### Computed formation energy, density and effective hole mass of crystals that contain tellurium

This data set lists the formation energy, density and effective hole mass of 6 crystals that contain tellurium, all calculated with RPBE+D3 in VASP.

\begin{tabular}{lrrrr}
\hline
crystal & structure & formation energy (eV/atom) & density (g/cm³) & hole mass (mₑ) \\
\hline
Bi2TeSeS & Pm & -0.33 & 7.1 & 0.276 \\
BiSbTe2Se & R3m & -0.22 & 6.8 & 0.249 \\
AlGaCdTe4 & I-4 & -0.43 & 5.2 & 0.289 \\
MgZn2CdTe4 & Pm & -0.49 & 5.1 & 0.285 \\
Mg2Zn4Te3Se3 & P3m1 & -0.67 & 4.7 & 0.297 \\
Al2TeSe & R3m & -0.52 & 3.8 & 0.395 \\
\hline
\end{tabular}

There is a tendency, with some exceptions, for the effective hole mass to be smaller in crystals where the density is higher. Not every pair follows the trend. Bi2TeSeS, whose density is higher than that of BiSbTe2Se (7.1 g/cm³ versus 6.8 g/cm³), has an effective hole mass of 0.276 mₑ, which is larger than the 0.249 mₑ found for BiSbTe2Se.